Computed elastic constant C11, Poisson's ratio, elastic constant C13 and volume per atom for crystals that contain copper

Below are the elastic constant C11, Poisson's ratio, elastic constant C13 and volume per atom of 18 crystals that contain copper. All values were calculated with PET-OMAD-S in UPET 0.3.1.

```
crystal,C11 (GPa),Poisson's ratio,C13 (GPa),volume per atom (Å³)
AlCuO2 (P6_3/mmc),293.5,0.313,93,9.9
ScCuS2 (P3m1),155.8,0.310,60,17.5
Cu3SbTe4 (I-42m),71.3,0.359,47,27.4
CuGePS (R3m),133.4,0.311,53,18.4
CuInS2 (R-3m),73.8,0.417,49,22.4
Mg2AlCuSe4 (I-42m),70.7,0.345,48,23.6
MgCu2GeSe4 (I-4),79.4,0.335,53,22.3
Cu2ZnSnS4 (I-42m),97.6,0.338,65,19.4
InCuAu2Sn (P3m1),118.6,0.426,64,19.4
Al4CuIr (P4/mmm),198.6,0.350,90,16.5
La2Cu2SnPb (P-6m2),127.6,0.294,46,24.1
CuW (P4/nmm),285.6,0.348,143,13.9
GaCuSiSe4 (I-4),67.0,0.246,36,22.6
CuBSe2 (P3m1),99.8,0.374,58,17.1
Ta2Al5Cu (P4/mmm),202.3,0.240,64,15.3
GaCuRu (I4mm),196.0,0.383,168,12.9
Ba2CuIO2 (R-3m),65.3,0.355,26,27.1
AlCuAg (R3m),167.5,0.331,83,14.5
```

The lowest elastic constant C11 in the table belonged to Ba2CuIO2 (65.3 GPa), the highest to AlCuO2 (293.5 GPa). As a tendency, crystals with a larger volume per atom showed a lower elastic constant C11. One exception was La2Cu2SnPb: its volume per atom was larger than that of MgCu2GeSe4 (24.1 Å³ against 22.3 Å³), yet its elastic constant C11 was higher (127.6 GPa against 79.4 GPa). Averaged over the 4 crystals that contain selenium, the elastic constant C11 was 79.2 GPa, compared with 156.2 GPa for the others.